Crystals of space group I-4m2 and their density and mean nearest-neighbour distance

The table holds 8 crystals of space group I-4m2. It lists their density and mean nearest-neighbour distance. CP2K was used to compute these with LDA. The mean atomic mass does not come from the calculations. The formula fixes it.

```json
[
  {"crystal": "Mg3SeS2", "density (g/cm³)": 2.539, "mean atomic mass (u)": 36, "mean nearest-neighbour distance (Å)": 2.4678},
  {"crystal": "ScVSi2O8", "density (g/cm³)": 4.042, "mean atomic mass (u)": 23, "mean nearest-neighbour distance (Å)": 1.6766},
  {"crystal": "Mg2Zn2CdSe5", "density (g/cm³)": 4.654, "mean atomic mass (u)": 69, "mean nearest-neighbour distance (Å)": 2.4892},
  {"crystal": "CsRbSnI6", "density (g/cm³)": 5.031, "mean atomic mass (u)": 122, "mean nearest-neighbour distance (Å)": 3.1091},
  {"crystal": "Ga3Sb2As", "density (g/cm³)": 5.638, "mean atomic mass (u)": 88, "mean nearest-neighbour distance (Å)": 2.5450},
  {"crystal": "SnBiSbTe4", "density (g/cm³)": 6.858, "mean atomic mass (u)": 137, "mean nearest-neighbour distance (Å)": 3.0545},
  {"crystal": "GeBiSbTe4", "density (g/cm³)": 6.942, "mean atomic mass (u)": 131, "mean nearest-neighbour distance (Å)": 2.9809},
  {"crystal": "Hg5Te4Se", "density (g/cm³)": 8.080, "mean atomic mass (u)": 159, "mean nearest-neighbour distance (Å)": 2.7584}
]
```

The mean nearest-neighbour distance mostly grows with the mean atomic mass. A few crystals may break this pattern. Hg5Te4Se and CsRbSnI6 go against this tendency. Hg5Te4Se has the higher mean atomic mass, 159 u against 122 u. Yet its mean nearest-neighbour distance is smaller, 2.7584 Å against 3.1091 Å. CsRbSnI6 has the largest mean nearest-neighbour distance in the table, at 3.1091 Å. ScVSi2O8 has the smallest, at 1.6766 Å.

Some of these crystals exist only on paper. Whether all of them can be made is not shown by such calculations.